Crystals that contain aluminium: volume per atom and density

Take 15 crystals that contain aluminium. Their volume per atom and density, as listed below, were obtained from CHGNet 0.3.0+D3(BJ) calculations in the chgnet package. One column is different. The mean atomic mass comes from the formula, not from the calculations.

| crystal | structure | volume per atom (Å³) | density (g/cm³) | mean atomic mass (u) |
|---|---|---|---|---|
| AlN | rock salt | 8.1 | 4.2 | 20.49 |
| GaAl3N4 | Pm-3m | 8.6 | 5.0 | 25.84 |
| GaAlN2 | P4/mmm | 8.9 | 5.8 | 31.18 |
| Ga3AlN4 | Pm-3m | 9.3 | 6.5 | 36.52 |
| CaAl2SnO6 | R32 | 10.1 | 5.1 | 30.87 |
| LaAlO3 | cubic perovskite | 10.8 | 6.6 | 42.78 |
| LaAlO3 | R-3c | 10.9 | 6.5 | 42.78 |
| AlGa2In2N5 | C222_1 | 12.8 | 6.1 | 46.61 |
| AlIn3N4 | R3m | 14.3 | 6.2 | 53.43 |
| AlCuS2 | I-42d | 17.9 | 3.6 | 38.66 |
| AlGa6InP8 | Pm | 20.7 | 4.1 | 50.50 |
| Al2SeS | P-6m2 | 21.7 | 3.2 | 41.25 |
| Al2SeS | P-3m1 | 21.8 | 3.1 | 41.25 |
| Al4SbAs3 | P-43m | 23.8 | 4.0 | 56.81 |
| GaAlSb2 | R3m | 28.5 | 5.0 | 85.06 |

GaAlSb2 has the largest volume per atom here, 28.5 Å³. AlN has the smallest, 8.1 Å³. Now compare the mean atomic mass with the volume per atom. Crystals whose mean atomic mass is higher mostly have a larger volume per atom too. This is a tendency, not a strict rule. Compare AlIn3N4 with Al2SeS (P-3m1). The mean atomic mass is 53.43 u for AlIn3N4 and 41.25 u for Al2SeS (P-3m1). The volume per atom is 14.3 Å³ for AlIn3N4 and 21.8 Å³ for Al2SeS (P-3m1). So here the trend breaks, since the volume per atom of AlIn3N4 is smaller. Now split the table. 6 crystals contain nitrogen. Their mean volume per atom is 10.3 Å³. The others average 18.5 Å³.